## Crystals of two elements: formation energies

The formation energies shown here for 11 crystals of two elements are calculated values. The unnamed code was used, with PBE+D3(BJ) as the method. The mean atomic mass is not a calculated result but follows from the formula.

| crystal | mean atomic mass (u) | formation energy (eV/atom) |
|---|---|---|
| LiF (zinc blende) | 13.0 | -2.994 |
| NaCl (zinc blende) | 29.2 | -1.847 |
| NiAl (CsCl type) | 42.8 | -0.692 |
| LaF3 (P6_3/mmc) | 49.0 | -4.167 |
| SbO2 (C2/c) | 51.3 | -1.395 |
| TiCo (CsCl type) | 53.4 | -0.418 |
| CuZn (CsCl type) | 64.5 | -0.098 |
| RhAl (CsCl type) | 64.9 | -1.117 |
| Rh2Ge (Pnma) | 92.8 | -0.507 |
| IrAl (CsCl type) | 109.6 | -0.965 |
| InSb (Cmcm) | 118.3 | -0.016 |

For InSb, a formation energy of -0.016 eV/atom is calculated, which is the highest in the table. The lowest formation energy is that of LaF3, -4.167 eV/atom. A tendency can be seen for the mean atomic mass to be higher in crystals whose formation energy is higher. An exception is found for TiCo and IrAl: the formation energy of TiCo is higher (-0.418 eV/atom against -0.965 eV/atom), yet its mean atomic mass is lower (53.4 u against 109.6 u).